The table below lists 7 films with (0001) faces with their surface energy and work function. All of these values come from PBE calculations run in GPAW.

| crystal | crystal structure | film | surface energy (J/m²) | work function (eV) |
|---|---|---|---|---|
| Ru(0001) | hcp | 8.5 Å | 2.63 | 4.99 |
| FeCo2(0001) | P-3m1 | 6.2 Å | 2.18 | 4.90 |
| Cu(0001) | P6_3/mmc | 6.3 Å | 1.30 | 4.71 |
| Hf3Sb(0001) | P6_3/mmc | 5.1 Å | 1.19 | 4.01 |
| Lu(0001) | hcp | 13.7 Å | 1.16 | 3.34 |
| Al2Cu(0001) | CdI2 type | 12.4 Å | 1.13 | 4.26 |
| ScZn3(0001) | P6_3/mmc | 8.8 Å | 1.08 | 3.97 |

The work function spans from 3.34 eV for Lu(0001) up to 4.99 eV for Ru(0001). Roughly speaking, the crystals that have the larger work function are also the ones with the higher surface energy, though there are exceptions. One pair that breaks the pattern is Al2Cu(0001) and Hf3Sb(0001). The work function of Al2Cu(0001) is 4.26 eV and that of Hf3Sb(0001) is 4.01 eV, yet the surface energy of Al2Cu(0001), 1.13 J/m², is lower than the 1.19 J/m² of Hf3Sb(0001).